Below are lattice parameter c, mean nearest-neighbour distance, lattice parameter b and density for 9 crystals of space group Pmmn. All values come from r2SCAN+SOC calculations run in the unnamed plane-wave code.

```
crystal,c (Å),mean nearest-neighbour distance (Å),b (Å),density (g/cm³)
Ag3Sn,5.20,2.95,6.0026,9.8
Cu3Sn,4.79,2.61,5.4757,9.2
AgAu,5.04,2.87,4.7965,14.6
AgPt,4.87,2.76,4.7487,15.5
AgPd,4.86,2.78,4.6547,11.1
Zr2CN,6.59,2.30,4.6394,6.9
Hf2CN,6.50,2.27,4.5671,13.2
TiTaC2,6.21,2.18,4.4047,9.9
Ti2CN,6.07,2.12,4.2720,5.2
```

Ag3Sn has the largest mean nearest-neighbour distance in the table (2.95 Å), and Ti2CN has the smallest mean nearest-neighbour distance (2.12 Å). For most crystals, the larger the lattice parameter b, the larger the mean nearest-neighbour distance. Cu3Sn and AgPd go against this. Cu3Sn has the larger lattice parameter b (5.4757 Å against 4.6547 Å), yet its mean nearest-neighbour distance, 2.61 Å, is smaller than that of AgPd, 2.78 Å. No steady trend in mean nearest-neighbour distance appears down the group: Ti2CN 2.12 Å, Zr2CN 2.30 Å, Hf2CN 2.27 Å.